## Films with (110) faces: work function and density of states near the Fermi level

The values in the following table are the work function and density of states near the Fermi level of 16 films with (110) faces. I obtained them from PBE calculations carried out in SIESTA 5.4.2. Before these calculations I relaxed the crystal structures with a different method, PBEsol.

```
crystal,crystal structure,film,work function (eV),DOS within 0.2 eV of the Fermi level (states/eV per atom)
Fe2Co3Ni(110),Pmm2,8.1 Å,4.696,1.08
Ti2Si3Ge(110),C222_1,17.9 Å,4.606,0.48
LuAuSn(110),half-Heusler,7.0 Å,3.797,0.93
YRh(110),CsCl type,9.6 Å,3.022,0.65
TiCuRu2(110),P4/mmm,4.3 Å,3.724,0.96
VNiP(110),half-Heusler,3.8 Å,3.906,1.16
Ta2CoMo(110),Heusler,4.4 Å,4.084,1.30
Al4CuPt(110),Cmme,4.4 Å,4.178,0.29
Fe2NiPt(110),Pmmm,8.5 Å,4.858,0.83
TiAlRu2(110),Heusler,8.5 Å,4.366,0.70
NiPd(110),–,"8 Å, Ni at the surface",4.740,1.64
Fe2CoPd(110),P4/mmm,3.8 Å,4.355,0.86
MnZn(110),CsCl type,10.4 Å,4.432,0.74
Fe2CoNiB2(110),Fmm2,7.1 Å,4.295,0.77
CaAlPd2(110),–,"9 Å, Ca at the surface",1.626,0.43
ZnBeFe2Ni2Si2(110),–,"8 Å, Zn at the surface",4.396,0.58
```

Between density of states near the Fermi level and work function there is no evident link in these data. A mean density of states near the Fermi level of 0.47 states/eV per atom for the 3 crystals that contain aluminium stands against a mean of 0.92 states/eV per atom for all others. No crystal here exceeds the density of states near the Fermi level of NiPd(110), which is 1.64 states/eV per atom, and none falls below that of Al4CuPt(110), which is 0.29 states/eV per atom.